Record of change in volume per atom and distance to the site's neighbours for point defects in crystals that contain niobium

Calculated values of change in volume per atom and distance to the site's neighbours for 13 point defects in crystals that contain niobium are given below. All runs used PBE+D3(BJ) in VASP.

| crystal | crystal structure | defect | change in volume (%) | mean distance to neighbours (Å) |
|---|---|---|---|---|
| NbTeS | P-6m2 | N-doped, cell of 24 atoms | -1.163 | 2.040 |
| HfNbS4 | P-3m1 | 25% N | -13.627 | 2.068 |
| KNbCl6 | P2_1 | Ta-doped, cell of 32 atoms | 0.215 | 2.366 |
| NbWSe3S | Pm | 16.7% Cl | -1.233 | 2.494 |
| NbS2 | R3m | 12.5% Cl | 0.800 | 2.557 |
| TaNbSe2S2 | P3m1 | 5.56% As | 0.922 | 2.572 |
| NbSnSe2S2 | P2/m | P-doped, cell of 24 atoms | -0.039 | 2.579 |
| NbWTeS3 | P3m1 | 16.7% As | 0.835 | 2.581 |
| NbCl4 | C2/m | Br-doped, cell of 30 atoms | 0.889 | 2.669 |
| Nb2Mo2Se7S | P3m1 | 16.7% Sb | 1.985 | 2.719 |
| NbWTeSe3 | Pm | Sb-doped, cell of 24 atoms | -0.980 | 2.768 |
| NbSnS4 | P-3m1 | 6.25% Sb | 1.239 | 2.854 |
| NbReTeS3 | P3m1 | Bi-doped, cell of 24 atoms | 0.839 | 2.927 |

The change in volume per atom was largest for Nb2Mo2Se7S with 16.7% Sb (1.985 %) and smallest for HfNbS4 with 25% N (-13.627 %). The table showed a tendency for the distance to the site's neighbours to be larger in crystals whose change in volume per atom was larger.

TaNbSe2S2 with 5.56% As and Sb-doped NbWTeSe3 were one exception. Although TaNbSe2S2 with 5.56% As had the larger change in volume per atom (0.922 %, against -0.980 % for Sb-doped NbWTeSe3), its distance to the site's neighbours of 2.572 Å was smaller than the 2.768 Å of Sb-doped NbWTeSe3. Nb2Mo2Se7S with 16.7% Sb and Bi-doped NbReTeS3 also went against the trend. Nb2Mo2Se7S with 16.7% Sb had the larger change in volume per atom of the two (1.985 % against 0.839 %), but its distance to the site's neighbours was smaller, at 2.719 Å against 2.927 Å for Bi-doped NbReTeS3.